## Calculated formation energy and band gap of crystals that contain selenium

This entry records calculated formation energy and band gap for 12 crystals that contain selenium. All values were obtained with r2SCAN as implemented in GPAW.

<table>
<tr><th>crystal</th><th>structure</th><th>formation energy (eV/atom)</th><th>band gap (eV)</th></tr>
<tr><td>CdCuSe2</td><td>R3m</td><td>-0.3920</td><td>0.00</td></tr>
<tr><td>In2TeSe</td><td>P4/mmm</td><td>-0.1573</td><td>0.00</td></tr>
<tr><td>Sb2Se3</td><td>P2_1/m</td><td>-0.2446</td><td>0.30</td></tr>
<tr><td>Pb2TeSe</td><td>P4/mmm</td><td>-0.5531</td><td>0.38</td></tr>
<tr><td>Mg2CdWSe6</td><td>Imm2</td><td>-0.5639</td><td>0.43</td></tr>
<tr><td>PbSe2</td><td>Pbcn</td><td>-0.3388</td><td>0.28</td></tr>
<tr><td>Zr4Se5S3</td><td>P1</td><td>-1.5776</td><td>0.76</td></tr>
<tr><td>Al3GaTe3Se</td><td>Immm</td><td>-0.2860</td><td>0.00</td></tr>
<tr><td>RbBSe3</td><td>P2_1/c</td><td>-0.6706</td><td>1.88</td></tr>
<tr><td>BaSrH3Se6N</td><td>P-62c</td><td>-0.5708</td><td>0.26</td></tr>
<tr><td>Mg3Zn4Cd2Se9</td><td>Cm</td><td>-1.0260</td><td>1.88</td></tr>
<tr><td>Zn6Te4SeS</td><td>P3</td><td>-0.6551</td><td>1.27</td></tr>
</table>

In2TeSe shows the highest formation energy, -0.1573 eV/atom, whereas Zr4Se5S3 shows the lowest, -1.5776 eV/atom. On the whole, the band gap is smaller where the formation energy is higher, though the tendency is not strict. Sb2Se3 and CdCuSe2 run against this tendency. Sb2Se3 has the higher formation energy of the two (-0.2446 eV/atom against -0.3920 eV/atom), yet its band gap is larger (0.30 eV against 0.00 eV).